For 19 crystals that contain zinc, the band gap, formation energy, volume per atom and density were computed at the PBEsol level in VASP and are listed here. PBEsol usually gives band gaps smaller than those measured.

```
crystal,structure,band gap (eV),formation energy (eV/atom),volume per atom (Å³),density (g/cm³)
Zn3Be2O5,Imm2,1.763,-1.946,9.556,5.112
MgZnO2,Amm2,1.757,-2.108,9.557,5.286
MgZn2Cd3Se2S4,P3m1,1.290,-0.740,23.682,4.549
Zn4Cd6Te3SeS6,P1,0.742,-0.560,25.157,5.248
Zn2PbTe2Se,Imm2,0.732,-0.317,31.067,5.987
MgZnHgTe3,C222,0.711,-0.438,31.856,5.848
Zn3WN4,P2_1,0.640,-0.180,12.430,7.281
Zn3HgSeS3,Pm,0.608,-0.594,21.431,5.539
ZnBeSi2As4,I-42m,0.411,-0.160,19.987,4.468
MgZnHg2Se4,I-42m,0.291,-0.550,26.510,6.317
Zn3Cd3Te4SeS,Pm,0.239,-0.433,28.314,5.644
MnZnCdSe3,Imm2,0.233,-0.474,24.941,5.211
Zn3Pb3Se5S,P3m1,0.228,-0.462,28.056,6.139
Zn3CdCu4Ag4,Pmm2,0.000,0.145,15.529,8.860
Ti3Zn5,P4/mmm,0.000,-0.203,14.536,6.718
ZnPb3Te4,R-3m,0.000,-0.290,30.476,8.155
Sr3Ca3ZnAu2Hg,Amm2,0.000,-0.479,29.971,5.779
Zn3Ag3Sn2,Pm,0.000,0.015,18.363,8.559
MnZnTe2,P4/mmm,0.000,-0.073,22.585,6.902
```

Crystals with a larger band gap mostly had a lower formation energy, though not in every case. An exception to this was found in Zn3WN4 compared with Sr3Ca3ZnAu2Hg: 0.640 eV against 0.000 eV for the band gap, which is larger for Zn3WN4, but -0.180 eV/atom against -0.479 eV/atom for the formation energy, which is higher for Zn3WN4.